Maximum zone-centre phonon frequency without LO shift and lattice parameter a for a set of crystals with the cubic perovskite structure that contain fluorine

For 7 crystals with the cubic perovskite structure that contain fluorine I calculated the maximum zone-centre phonon frequency without LO shift and lattice parameter a with PBEsol, running the calculations in GPAW 26.7.0. The table lists the results.

| crystal | max. phonon at Γ, no LO shift (cm⁻¹) | a (Å) |
|---|---|---|
| CsPbF3 | 161.2 | 4.8042 |
| CsSrF3 | 347.6 | 4.7416 |
| CsHfF3 | 370.5 | 4.3976 |
| RbMgF3 | 407.6 | 4.0630 |
| KCaF3 | 429.0 | 4.4123 |
| NaCdF3 | 456.0 | 4.3504 |
| KVF3 | 468.8 | 4.1171 |

The maximum zone-centre phonon frequency without LO shift ranges from 161.2 cm⁻¹ for CsPbF3 up to 468.8 cm⁻¹ for KVF3. Crystals with a higher maximum zone-centre phonon frequency without LO shift mostly have a smaller lattice parameter a. Against this tendency, the lattice parameter a of NaCdF3 (4.3504 Å) is larger than that of RbMgF3 (4.0630 Å), although NaCdF3 has a higher maximum zone-centre phonon frequency without LO shift (456.0 cm⁻¹ against 407.6 cm⁻¹). I split the table into the 3 crystals that contain caesium and the others. The mean maximum zone-centre phonon frequency without LO shift is 293.1 cm⁻¹ for the first group and 440.4 cm⁻¹ for the second.